Crystals of space group C2/m that contain arsenic and their band gap, Young's modulus and lattice parameter c

The table below lists the band gap, Young's modulus and lattice parameter c of 7 crystals of space group C2/m that contain arsenic, calculated with PBEsol in VASP.

| crystal | band gap (eV) | Young's modulus (GPa) | c (Å) |
|---|---|---|---|
| NbAs2 | 0.00 | 238.84 | 7.7722 |
| BaSrCd4As4 | 0.20 | 73.67 | 7.7406 |
| K4AgAuAs2 | 1.03 | 30.18 | 6.0218 |
| Mg3SbAs | 0.39 | 54.84 | 7.6088 |
| MgAs2O6 | 2.42 | 89.15 | 6.3370 |
| TaAs2 | 0.00 | 252.55 | 7.7529 |
| Mg3BiAs | 0.17 | 48.90 | 7.6931 |

Of all entries, TaAs2 has the highest Young's modulus (252.55 GPa) and K4AgAuAs2 the lowest (30.18 GPa). Where the lattice parameter c is larger, the Young's modulus is in most cases higher too.

Compared with MgAs2O6, Mg3BiAs has the larger lattice parameter c (7.6931 Å against 6.3370 Å), but its Young's modulus, 48.90 GPa, is lower than the 89.15 GPa of MgAs2O6. BaSrCd4As4 and TaAs2 have nearly the same lattice parameter c (7.7406 Å and 7.7529 Å) but clearly different values of Young's modulus (73.67 GPa and 252.55 GPa).